Density and mean nearest-neighbour distance for a set of crystals that contain nickel

For 10 crystals that contain nickel, we calculated the density and mean nearest-neighbour distance with PET-OMat-S+D3(BJ) in UPET, and the results are collected in the table below. Unlike the other columns, the mean atomic mass is obtained from the formula rather than from the calculations.

| crystal | structure | density (g/cm³) | mean nearest-neighbour distance (Å) | mean atomic mass (u) |
|---|---|---|---|---|
| YNiBi | half-Heusler | 9.031 | 2.7717 | 118.9 |
| HfNiSn | half-Heusler | 10.708 | 2.6170 | 118.6 |
| LuNiSb | half-Heusler | 10.007 | 2.6756 | 118.5 |
| Ti2InNi2P | R3m | 6.564 | 2.3615 | 59.8 |
| K2NiAs2 | Cmcm | 3.808 | 2.7256 | 57.3 |
| InNi2SbO6 | R3 | 6.629 | 2.0288 | 45.0 |
| RbNiF3 | cubic perovskite | 4.841 | 2.2207 | 40.2 |
| KNiF3 | cubic perovskite | 3.902 | 2.1865 | 31.0 |
| K2MgNiF6 | P4/mmm | 3.499 | 2.1746 | 27.5 |
| Na4AlGaNi2F14 | C2/m | 3.520 | 1.9745 | 26.0 |

A higher density is, for most entries, accompanied by a higher mean atomic mass. Exceptions do occur. RbNiF3 has a higher density than K2NiAs2 (4.841 g/cm³ against 3.808 g/cm³), yet its mean atomic mass is lower (40.2 u against 57.3 u). K2NiAs2 is less dense than RbNiF3 even though its atoms are heavier on average. The reason is the volume per atom, 25.0 Å³ for K2NiAs2 against 13.8 Å³ for RbNiF3, which enters the density as the divisor of the mean atomic mass. The density ranges from 3.499 g/cm³ for K2MgNiF6 to 10.708 g/cm³ for HfNiSn.